Crystals of space group P-3m1: formation energy and mean nearest-neighbour distance

I calculated the formation energy and mean nearest-neighbour distance of 9 crystals of space group P-3m1 with PET-MAD-S 1.6. The program used was UPET. The results are collected in the table. The mean atomic mass follows from the formula alone. No calculation was needed for it.

| crystal | formation energy (eV/atom) | mean atomic mass (u) | mean nearest-neighbour distance (Å) |
|---|---|---|---|
| TaMo2 | -0.102 | 124.3 | 2.7536 |
| Ga3Pt2 | -0.653 | 119.9 | 2.5227 |
| LiSbTe2 | -0.510 | 96.0 | 3.0293 |
| Sc2AlRu3 | -0.604 | 70.0 | 2.6545 |
| K2PtSi2 | -0.068 | 65.9 | 2.6588 |
| V3WP4 | -0.774 | 57.6 | 2.3926 |
| Be2HgP2 | -0.010 | 56.1 | 2.3431 |
| Zr3Mo3C2N4 | -0.547 | 53.5 | 2.2574 |
| LiTiS2 | -1.668 | 29.7 | 2.4911 |

Crystals with a larger mean nearest-neighbour distance tend to have a higher mean atomic mass as well. This is a general trend and not a strict rule. The trend does not hold for K2PtSi2 and Ga3Pt2. K2PtSi2 has a mean nearest-neighbour distance of 2.6588 Å, while Ga3Pt2 has 2.5227 Å. However, K2PtSi2 has a mean atomic mass of 65.9 u, which is lower than the 119.9 u of Ga3Pt2. Among these crystals, the mean nearest-neighbour distance is largest for LiSbTe2, with 3.0293 Å. It is smallest for Zr3Mo3C2N4, with 2.2574 Å.